# Table of band gap and effective hole mass for crystals that contain antimony

The table below lists the band gap and effective hole mass of 6 crystals that contain antimony. All values were calculated with revPBE+D3(BJ) in CP2K 2026.2.

```
crystal        structure  band gap (eV)  hole mass (mₑ)
TlSbI4              Cmmm           0.57           0.364
Ca12Bi2Sb3PO3       Fmm2           0.92           0.251
Ca4SbBr2N          I-4m2           1.67           0.924
Al2InSb2As          P3m1           0.48           0.129
Na3SbS3              R3c           2.52           0.941
Ca12BiSb3P2O3       Fmm2           1.03           0.287
```

Among these crystals, Na3SbS3 reaches the largest effective hole mass. The crystal with the smallest effective hole mass is Al2InSb2As. The band gap and the effective hole mass mostly rise together in this table. The tendency does not hold for Ca12Bi2Sb3PO3 and TlSbI4. Although the band gap is larger for Ca12Bi2Sb3PO3, at 0.92 eV compared with 0.57 eV, its effective hole mass of 0.251 mₑ is smaller than the 0.364 mₑ of TlSbI4.